# Calculated maximum shift of a host atom and outward shift of the neighbours of sulfur vacancies

For 12 sulfur vacancies, the maximum shift of a host atom and outward shift of the neighbours were calculated with PBEsol in GPAW and are given in the table.

| crystal | crystal structure | defect | max. shift of a host atom (Å) | mean outward shift of neighbours (Å) |
|---|---|---|---|---|
| Y2ZnS4 | spinel | S vacancy, cell of 27 atoms | 1.16 | -1.06 |
| Zn5Se2S3 | R3m | S vacancy (site 3 of 3), cell of 29 atoms | 0.68 | -0.24 |
| LiGaS2 | P3m1 | S vacancy (next to 1 Ga and 3 Li), cell of 35 atoms | 0.54 | -0.13 |
| GaInS2 | Pmn2_1 | S vacancy (next to 3 In), cell of 31 atoms | 0.44 | -0.27 |
| Ga4TeSeS2 | – | S vacancy (site 1 of 2), sheet, cell of 31 atoms | 0.36 | -0.22 |
| Zr2HfS6 | – | S vacancy (next to 1 Hf and 2 Zr), sheet, cell of 26 atoms | 0.33 | 0.32 |
| Al2SeS | – | S vacancy, sheet, cell of 35 atoms | 0.25 | -0.21 |
| Pb2TeS | P4/mmm | S vacancy, cell of 31 atoms | 0.20 | 0.18 |
| W3SeS5 | – | S vacancy (site 5 of 5), sheet, cell of 26 atoms | 0.08 | -0.03 |
| CdS | rock salt | S vacancy, cell of 31 atoms | 0.08 | 0.08 |
| Al2CS | R-3m | S vacancy, cell of 27 atoms | 0.06 | 0.00 |
| CaS | rock salt | S vacancy, cell of 31 atoms | 0.01 | -0.01 |

The largest outward shift of the neighbours in the table belongs to the S vacancy in Zr2HfS6, at 0.32 Å, and the smallest to the S vacancy in Y2ZnS4, at -1.06 Å. The maximum shift of a host atom tends to fall as the outward shift of the neighbours rises across the table. The S vacancy in Zr2HfS6 and the S vacancy in CaS are one exception to this tendency: the S vacancy in Zr2HfS6 has the larger outward shift of the neighbours (0.32 Å against -0.01 Å), yet its maximum shift of a host atom is larger (0.33 Å against 0.01 Å).